The 9 elemental crystals in the table are listed with their Young's modulus, Poisson's ratio and elastic constant C33. These were obtained from calculations with PET-OMat-S in UPET 0.3.1.

```
crystal,structure,Young's modulus (GPa),Poisson's ratio,C33 (GPa)
Ru,hcp,442.29,0.25,604
Ti,P6/mmm,157.64,0.25,259
Ta,P6/mmm,106.85,0.40,472
Pa,I4/mmm,93.89,0.32,241
Gd,hcp,52.10,0.21,63
Mg,R-3m,44.16,0.25,57
Al,hcp,38.67,0.42,98
Au,hcp,37.45,0.45,154
Au,P6_3/mmc,28.92,0.46,147
```

The highest Poisson's ratio belongs to Au (P6_3/mmc) (0.46), the lowest Poisson's ratio to Gd (0.21). The Poisson's ratio tends to fall as the Young's modulus rises. Compare Ta with Mg: the Young's modulus is 106.85 GPa and 44.16 GPa, so Ta has the higher Young's modulus. The Poisson's ratio of Ta (0.40) is nevertheless higher than that of Mg (0.25).